**Calculated volume per atom, density and lattice parameter c of crystals of space group I-42d that contain arsenic**

The table below collects the calculated volume per atom, density and lattice parameter c of 7 crystals of space group I-42d that contain arsenic, obtained with SevenNet-0 in SevenNet. The mean atomic mass in the table is not a result of the calculations but follows from the formula.

| crystal | volume per atom (Å³) | density (g/cm³) | mean atomic mass (u) | c (Å) |
|---|---|---|---|---|
| MgSnAs2 | 28.68 | 4.240 | 73.2 | 12.1510 |
| GaInAs2 | 26.59 | 5.220 | 83.6 | 11.8643 |
| GaAlAs2 | 23.65 | 4.327 | 61.6 | 11.4799 |
| MgGeAs2 | 25.53 | 4.013 | 61.7 | 11.2898 |
| ZnSiAs2 | 22.47 | 4.496 | 60.8 | 11.0657 |
| MgSiAs2 | 24.13 | 3.479 | 50.6 | 11.0563 |
| GaBAs2 | 18.14 | 5.271 | 57.6 | 10.1779 |

Broadly, the lattice parameter c and the mean atomic mass move in the same direction: the larger the one, the higher the other, with some exceptions. Against this tendency, MgSnAs2 has a larger lattice parameter c than GaInAs2 (12.1510 Å against 11.8643 Å) but a lower mean atomic mass (73.2 u against 83.6 u).